**Table of formation energy and transverse speed of sound: crystals that contain calcium**

I computed the formation energy and transverse speed of sound for 12 crystals that contain calcium with PBEsol, using Quantum ESPRESSO, and collect the results in the following table. Unlike the other columns, the mean atomic mass comes from the formula and not from any calculation.

```
crystal             mean atomic mass (u)  formation energy (eV/atom)  transverse speed of sound (km/s)
CaCd2Sb2 (P-3m1)                  101.68                       -0.46                               1.8
Sr2CaSe3 (P-3m1)                   75.37                       -2.06                               2.6
Na3CaBiSe4 (P-43m)                 70.43                       -0.81                               1.3
SrCa2Se3 (P-3m1)                   67.45                       -2.05                               2.8
CaAl2Se4 (I-4)                     58.56                       -1.14                               2.0
BaCaMg4As4 (P2/m)                  57.43                       -0.93                               3.0
CaPbF4 (R-3m)                      53.88                       -3.14                               2.2
CaSb2O6 (P-31m)                    42.18                       -1.93                               3.2
Ca2WMoO8 (I-4)                     40.66                       -2.65                               2.6
CaSi2 (R-3m)                       32.08                       -0.42                               4.4
Ca2ScNbO6 (Pmm2)                   31.40                       -3.11                               3.4
Ca3ZnO4 (Pm-3m)                    31.20                       -2.58                               4.4
```

In most cases, the crystal with the higher transverse speed of sound has the lower mean atomic mass. One counterexample is SrCa2Se3 compared with CaPbF4. Its transverse speed of sound is higher (2.8 km/s versus 2.2 km/s), while its mean atomic mass is higher (67.45 u versus 53.88 u). A further exception is Sr2CaSe3 against CaAl2Se4: Sr2CaSe3 has the higher transverse speed of sound (2.6 km/s versus 2.0 km/s), but its mean atomic mass is higher, at 75.37 u compared with 58.56 u. The 4 crystals that contain selenium have a mean transverse speed of sound of 2.2 km/s. For the others the mean is 3.1 km/s.

A calculation of this type does not tell me whether a crystal can be made, and some of those listed exist only on paper.